## Data for films that contain germanium: calculated work function and density of states near the Fermi level

Listed here are 8 films that contain germanium with their work function and density of states near the Fermi level. These are calculated values, obtained with r2SCAN in the unnamed plane-wave code, not measurements. The crystal structures were relaxed beforehand with PBEsol, a different method from the one used for the values here.

| crystal | crystal structure | film | work function (eV) | DOS within 0.2 eV of the Fermi level (states/eV per atom) |
|---|---|---|---|---|
| Hf3Ge2(100) | P4/mbm | 10.6 Å | 3.9 | 0.75 |
| Si5Ge4C(11-20) | R3m | 7.5 Å | 5.0 | 0.22 |
| Ge3Pb(11-20) | P3m1 | 10.5 Å | 4.5 | 0.29 |
| ZrTiSi2Ge2(100) | C2 | 8.7 Å | 4.0 | 0.41 |
| MoGeC2(11-20) | P3m1 | 4.8 Å | 4.7 | 0.28 |
| NiGe(100) | Pnma | 10.6 Å | 4.8 | 0.41 |
| Si2GeC(11-20) | R3m | 8.5 Å | 4.6 | 0.16 |
| Zr2SiGe(010) | Pmn2_1 | 14.0 Å | 2.6 | 0.45 |

Broadly, the density of states near the Fermi level moves against the work function: a larger work function mostly goes with a lower density of states near the Fermi level. One exception is NiGe(100). Its work function is larger than that of Si2GeC(11-20) (4.8 eV against 4.6 eV), yet its density of states near the Fermi level is higher (0.41 states/eV per atom against 0.16 states/eV per atom). A mean density of states near the Fermi level of 0.22 states/eV per atom is found for the 3 crystals that contain carbon, against 0.46 states/eV per atom for all other crystals in the table.